**Minimum optical phonon frequency and volume per atom of crystals of two elements**

The following table gives the minimum optical phonon frequency and volume per atom for 10 crystals of two elements. Every entry is the result of an LDA calculation performed with the unnamed code.

```json
[
  {"crystal": "AlPt3 (Cu3Au type)", "min. optical phonon at Γ (cm⁻¹)": 104.44, "volume per atom (Å³)": 14.3},
  {"crystal": "AlN (NiAs type)", "min. optical phonon at Γ (cm⁻¹)": 207.59, "volume per atom (Å³)": 8.2},
  {"crystal": "BaMg2 (P6_3/mmc)", "min. optical phonon at Γ (cm⁻¹)": 49.47, "volume per atom (Å³)": 30.9},
  {"crystal": "Co2W (CdI2 type)", "min. optical phonon at Γ (cm⁻¹)": 62.75, "volume per atom (Å³)": 11.7},
  {"crystal": "NiCu (P4/mmm)", "min. optical phonon at Γ (cm⁻¹)": 206.80, "volume per atom (Å³)": 10.4},
  {"crystal": "PtSe2 (CdI2 type)", "min. optical phonon at Γ (cm⁻¹)": 165.20, "volume per atom (Å³)": 19.3},
  {"crystal": "TiCu (WC type)", "min. optical phonon at Γ (cm⁻¹)": 125.81, "volume per atom (Å³)": 13.2},
  {"crystal": "Al3In (P-6m2)", "min. optical phonon at Γ (cm⁻¹)": 32.68, "volume per atom (Å³)": 18.3},
  {"crystal": "MnNi (P4/mmm)", "min. optical phonon at Γ (cm⁻¹)": 263.19, "volume per atom (Å³)": 11.3},
  {"crystal": "Y2Se3 (P-3m1)", "min. optical phonon at Γ (cm⁻¹)": 78.96, "volume per atom (Å³)": 25.0}
]
```

The minimum optical phonon frequency ranges from 32.68 cm⁻¹ for Al3In to 263.19 cm⁻¹ for MnNi. Looking down the table, I see that the crystals with a larger volume per atom mostly show a lower minimum optical phonon frequency. Consider PtSe2 and Co2W. The volume per atom is 19.3 Å³ for PtSe2 and 11.7 Å³ for Co2W, so PtSe2 has the larger volume per atom. Its minimum optical phonon frequency, however, is higher: 165.20 cm⁻¹, as against 62.75 cm⁻¹.